The table below has 12 films with (001) faces in it. The columns are work function and mean nearest-neighbour distance. None of it is measured. It all comes from PBE runs in GPAW 26.7.0.

```
crystal          crystal structure                     film  work function (eV)  mean nearest-neighbour distance (Å)
ScSb(001)                        –  12 Å, Sc at the surface                4.31                               2.9001
Ru2SiGe(001)                  P2_1                   14.5 Å                4.52                               2.4193
GaAu(001)                     Pnma                   12.9 Å                4.27                               2.6509
Ag(001)                        fcc                   12.4 Å                4.24                               2.9125
Ta2VC3(001)                      –  14 Å, Ta at the surface                4.01                               2.1428
AlPd3Ge2(001)                    –  10 Å, Al at the surface                4.06                               2.4983
Cu2Au2SiSn(001)                  –  13 Å, Si at the surface                4.76                               2.6365
Co(001)                        fcc                    7.0 Å                4.57                               2.4466
Au(001)                        bcc                    5.0 Å                4.88                               2.8399
Al3Ru2(001)                 I4/mmm                   14.3 Å                3.30                               2.5425
Cd(001)                        fcc                    9.0 Å                4.07                               3.1710
Ni2Cu3(001)                   C2/m                   12.1 Å                4.54                               2.4712
```

The work function runs from 3.30 eV for Al3Ru2(001) up to 4.88 eV for Au(001). What about the work function and the mean nearest-neighbour distance? In this table I don't see a clear link between them.